## Change in volume per atom and distance to the site's neighbours calculated for point defects in crystals that contain cadmium

The following table gives change in volume per atom and distance to the site's neighbours for 10 point defects in crystals that contain cadmium. The values were obtained with PBE+D3(BJ), as implemented in GPAW.

```
crystal      crystal structure                      defect  change in volume (%)  mean distance to neighbours (Å)
Cd2PCl                    P3m1                    8.33% Bi                  2.79                           2.6558
BaCdSbF                 P4/nmm                      25% Te                  0.96                           2.9987
ZnCdHg2Te4                Pmm2                      25% As                 -6.50                           2.5143
Mg2Cd4Se3S3              P-3m1                      25% Ag                 -1.60                           2.7106
SrCd                 CsCl type                      25% In                  0.25                           3.4624
CdPbTe2                    R3m  Zn-doped, cell of 28 atoms                 -1.37                           2.6491
Cd6SnSb                 P4/mmm                    16.7% Pb                  4.32                           3.2519
Cd8Te3Se4S                P3m1                    12.5% Au                 -1.67                           2.6318
CdHgI4                   P-4m2   S-doped, cell of 24 atoms                 -3.52                           2.4661
CdSn5O6                     Pm                     16.7% N                 -1.53                           2.1982
```

Among these crystals, the distance to the site's neighbours is largest for SrCd with 25% In, at 3.4624 Å, and smallest for CdSn5O6 with 16.7% N, at 2.1982 Å. The change in volume per atom and the distance to the site's neighbours tend to rise together: a larger change in volume per atom usually comes with a larger distance to the site's neighbours. Cd2PCl with 8.33% Bi does not follow this tendency: its change in volume per atom is larger than that of SrCd with 25% In (2.79 % compared with 0.25 %), yet its distance to the site's neighbours is smaller (2.6558 Å compared with 3.4624 Å).